**Computed volume per atom and longitudinal speed of sound for a set of crystals of four elements**

The following table gathers calculated values of the volume per atom and longitudinal speed of sound for 13 crystals of four elements. All of them come from PBEsol calculations carried out in the unnamed code.

| crystal | structure | volume per atom (Å³) | longitudinal speed of sound (km/s) |
|---|---|---|---|
| ZnCd3Te2Se2 | P3m1 | 29.5 | 3.49 |
| CdCu2SiTe4 | Aem2 | 27.5 | 3.59 |
| ScGaP2O8 | P-4 | 17.2 | 3.67 |
| Na2GaInS4 | I-4 | 24.3 | 3.87 |
| MgGeAsN | P3m1 | 17.9 | 5.19 |
| MnAlFePt | F-43m | 12.7 | 5.48 |
| Zr3Al3Cu2Rh | P-62m | 16.5 | 5.95 |
| Al3AsPN | P3m1 | 17.5 | 6.78 |
| AlGa3PN3 | P3m1 | 13.0 | 7.15 |
| ZrHfNb2N4 | P-6m2 | 11.0 | 7.40 |
| Ca2TiMn2O8 | C2/m | 11.6 | 7.48 |
| TiTaNbN3 | I4mm | 10.1 | 7.50 |
| TiNbCN | P4mm | 10.2 | 9.14 |

The longitudinal speed of sound is highest for TiNbCN (9.14 km/s) and lowest for ZnCd3Te2Se2 (3.49 km/s). There is a general tendency for the volume per atom to be smaller where the longitudinal speed of sound is higher. A counterexample is provided by MgGeAsN and ScGaP2O8. With a longitudinal speed of sound of 5.19 km/s, MgGeAsN lies above ScGaP2O8 at 3.67 km/s, but its volume per atom, at 17.9 Å³, is larger than the 17.2 Å³ found for ScGaP2O8.

Not every crystal considered here need be one that can be made. Some exist only on paper, and calculations of this kind cannot settle the question.